Table: density, mean nearest-neighbour distance and formation energy for crystals of space group P6_3/m

The table below lists the density, mean nearest-neighbour distance and formation energy of 10 crystals of space group P6_3/m, as calculated with MACE-MPA-0+D3(BJ) in MACE 0.3.16. Do not count the mean atomic mass among the results. You can work it out from the formula.

```
crystal   density (g/cm³)  mean nearest-neighbour distance (Å)  formation energy (eV/atom)  mean atomic mass (u)
NaMo3Se3              6.5                                 2.70                       -0.62                 78.25
Sn3N4                 5.8                                 2.04                        0.15                 58.88
Si3Bi2O9              5.5                                 1.71                       -2.49                 46.16
Ge3N4                 5.2                                 1.84                       -0.21                 39.13
Ge3Sb2O9              4.7                                 1.79                       -1.74                 43.24
La2Si3O9              4.2                                 1.74                       -3.33                 36.15
Si3Sb2O9              4.0                                 1.69                       -2.48                 33.70
Si3As2O9              3.2                                 1.66                       -2.39                 27.01
Si3N4                 3.2                                 1.73                       -1.29                 20.04
SiP2O7                2.9                                 1.55                       -2.52                 20.20
```

In this set, NaMo3Se3 has the largest mean nearest-neighbour distance: 2.70 Å. SiP2O7 lies at the other end, with 1.55 Å. The mean nearest-neighbour distance and the density tend to rise together in this table. A crystal with a larger mean nearest-neighbour distance will most often have a higher density. A few may break the pattern.

Not every pair follows the trend. For Ge3Sb2O9 the mean nearest-neighbour distance is 1.79 Å and the density is 4.7 g/cm³. For Si3Bi2O9 they are 1.71 Å and 5.5 g/cm³. So Ge3Sb2O9 has the larger mean nearest-neighbour distance, but its density is lower. In the series Si3N4 1.73 Å, Ge3N4 1.84 Å, Sn3N4 2.04 Å, one element moves down its group. With each step the mean nearest-neighbour distance gets larger. Look at one pair: Si3Bi2O9 and Si3Sb2O9. The mean nearest-neighbour distance hardly differs (1.71 Å, 1.69 Å). The density differs a good deal (5.5 g/cm³, 4.0 g/cm³).